## The distance to the site's neighbours, change in volume per atom and density of states near the Fermi level of point defects in crystals that contain zinc

The following table gathers the distance to the site's neighbours, change in volume per atom and density of states near the Fermi level of 9 point defects in crystals that contain zinc. All values come from calculations with PBE, carried out in the unnamed code.

| crystal | crystal structure | defect | mean distance to neighbours (Å) | change in volume (%) | DOS within 0.4 eV of the Fermi level (states/eV per atom) |
|---|---|---|---|---|---|
| Zn2Al5 | C2/m | Sn-doped, +1.5% biaxial strain in the (001) plane, cell of 35 atoms | 2.9756 | 0.70 | 0.369 |
| ScZnSi | P-6m2 | 8.33% Ti | 2.8784 | −1.34 | 0.419 |
| CaZn2Sb2 | P-3m1 | Cu-doped, cell of 30 atoms | 2.6921 | −1.13 | 0.122 |
| BaZnCuAs2 | I-4m2 | Sr-doped, cell of 25 atoms | 3.7040 | −1.17 | 0.395 |
| ZnNiSn2 | P-3m1 | 11.1% Ag, −2% biaxial strain in the (0001) plane | 2.8137 | 0.92 | 0.387 |
| Ca3ZnCu2O6 | P2/m | 4.17% N | 1.9033 | 0.21 | 0.212 |
| LaZnSbS | P4/nmm | Zr-doped, cell of 32 atoms | 2.5021 | −1.17 | 0.119 |
| MnZn | CsCl type | Al-doped, cell of 32 atoms | 2.6283 | 0.08 | 0.663 |
| Zn2CdSb2P4 | P-42m | Cu-doped, cell of 36 atoms | 2.5523 | −1.84 | 0.245 |

The distance to the site's neighbours does not appear to follow the change in volume per atom in any clear way across this table. The change in volume per atom ranges from −1.84 % for Cu-doped Zn2CdSb2P4 up to 0.92 % for ZnNiSn2 with 11.1% Ag. For the 3 crystals that contain antimony, the mean change in volume per atom is −1.38 %, and for all the others it is −0.10 %.